Calculated values of degree of spin polarisation near the Fermi level, density of states near the Fermi level and lattice parameter c are reported here for 12 crystals of the NiAs type. All calculations used PBEsol as implemented in VASP 6.6.1.

| crystal | degree of spin polarisation (%) | DOS within 0.2 eV of the Fermi level (states/eV per atom) | c (Å) |
|---|---|---|---|
| GdN | 99 | 0.051 | 6.00 |
| CrAs | 22 | 0.607 | 5.52 |
| MnP | 11 | 0.776 | 5.44 |
| FeSi | 14 | 0.910 | 6.96 |
| CoNi | 70 | 1.022 | 8.01 |
| FeAs | 34 | 0.888 | 4.84 |
| GdAs | 87 | 0.120 | 7.12 |
| CoRu | 15 | 1.360 | 8.17 |
| CoPt | 65 | 1.026 | 8.43 |
| SmY | 65 | 4.389 | 11.62 |
| MnN | 28 | 0.936 | 4.89 |
| CoPd | 74 | 1.031 | 8.41 |

SmY has the highest density of states near the Fermi level, at 4.389 states/eV per atom. GdN has the lowest, at 0.051 states/eV per atom. A higher density of states near the Fermi level mostly goes with a larger lattice parameter c in this table. The tendency does not hold for MnN compared with GdAs. With density of states near the Fermi level values of 0.936 states/eV per atom and 0.120 states/eV per atom, their lattice parameters c are 4.89 Å and 7.12 Å, so the lattice parameter c of MnN is smaller.